**Computed volume per atom and transverse speed of sound of crystals of space group P-6m2**

Here 7 crystals of space group P-6m2 appear with their volume per atom and transverse speed of sound, each computed with PET-MAD-S 1.6 using UPET.

| crystal | volume per atom (Å³) | transverse speed of sound (km/s) |
|---|---|---|
| Sc5GaN6 | 12.96 | 4.16 |
| W2MoN3 | 10.11 | 2.96 |
| Li2Be2SbAs | 17.73 | 2.85 |
| Na6BiP | 26.85 | 1.87 |
| Na6BiSb | 29.88 | 1.84 |
| Ti7NbS8 | 15.02 | 4.13 |
| Na6BiAs | 27.75 | 1.78 |

The transverse speed of sound peaks at 4.16 km/s for Sc5GaN6 and bottoms out at 1.78 km/s for Na6BiAs. The volume per atom and the transverse speed of sound largely move in opposite directions. Sc5GaN6 and W2MoN3 go against this tendency: Sc5GaN6 has the larger volume per atom (12.96 Å³ against 10.11 Å³), yet its transverse speed of sound is higher (4.16 km/s against 2.96 km/s). Crystals that contain sodium (3 of them) reach a mean transverse speed of sound of 1.83 km/s, against 3.52 km/s for the rest.